## Maximum gap near the Fermi level and substitution energy of titanium-doped crystals

This table holds maximum gap near the Fermi level and substitution energy for 9 titanium-doped crystals. The values come from r2SCAN calculations run in VASP.

```
crystal  crystal structure                      defect  max. gap near the Fermi level (eV)  substitution energy (eV)
SrBi2O6              P-31m  Ti-doped, cell of 27 atoms                                1.55                     -5.05
ScAlN2               P-3m1  Ti-doped, cell of 48 atoms                                0.47                      0.19
Sc3AlN4               R-3m  Ti-doped, cell of 32 atoms                                0.49                      0.43
Sc4C3                I-43d  Ti-doped, cell of 56 atoms                                0.57                      0.52
Al6GaP7                 Cm  Ti-doped, cell of 42 atoms                                1.07                      0.88
MgSe           zinc blende  Ti-doped, cell of 54 atoms                                2.41                      1.42
ZrHfO4                  Pc  Ti-doped, cell of 24 atoms                                3.38                      1.66
TaNbO5                  P1  Ti-doped, cell of 42 atoms                                3.04                      1.92
YNbO4                 C2/c  Ti-doped, cell of 24 atoms                                3.85                      2.04
```

For the substitution energy, the two ends of the table are Ti-doped SrBi2O6 at -5.05 eV and Ti-doped YNbO4 at 2.04 eV. In most pairs, the crystal with the larger maximum gap near the Fermi level also has the higher substitution energy. The tendency does not hold for Ti-doped SrBi2O6 and Ti-doped Sc3AlN4. The maximum gap near the Fermi level of Ti-doped SrBi2O6 is larger, at 1.55 eV against 0.49 eV, but its substitution energy is lower: -5.05 eV against 0.43 eV.

Defects are neutral throughout, and each energy is for atoms exchanged with the pure elements.